# Crystals of three elements: calculated densities of states near the Fermi level

For 9 crystals of three elements, the densities of states near the Fermi level were calculated with r2SCAN using VASP and are given below. Before these calculations, all structures had been relaxed with rev-vdW-DF2. The mean atomic mass is derived from the composition and does not depend on the calculations.

\begin{tabular}{lrrr}
\hline
crystal & structure & mean atomic mass (u) & DOS within 0.2 eV of the Fermi level (states/eV per atom) \\
\hline
TaReS4 & P-6m2 & 82.57 & 0.676 \\
InPbS & R-3m & 118.03 & 0.555 \\
WGeO4 & P4/mmm & 53.41 & 0.550 \\
TaPtS4 & P2/m & 84.05 & 0.549 \\
SiBiI & P3m1 & 121.32 & 0.522 \\
CrPC & R-3m & 31.66 & 0.470 \\
VPtS4 & P2/m & 62.38 & 0.416 \\
PtSnTe4 & P2/m & 137.36 & 0.340 \\
B2PN & P3m1 & 16.65 & 0.330 \\
\hline
\end{tabular}

The density of states near the Fermi level ranges from 0.330 states/eV per atom for B2PN to 0.676 states/eV per atom for TaReS4. In this table, the density of states near the Fermi level and the mean atomic mass show no clear relation. The mean density of states near the Fermi level is 0.549 states/eV per atom for the 4 crystals that contain sulfur and 0.442 states/eV per atom for all others.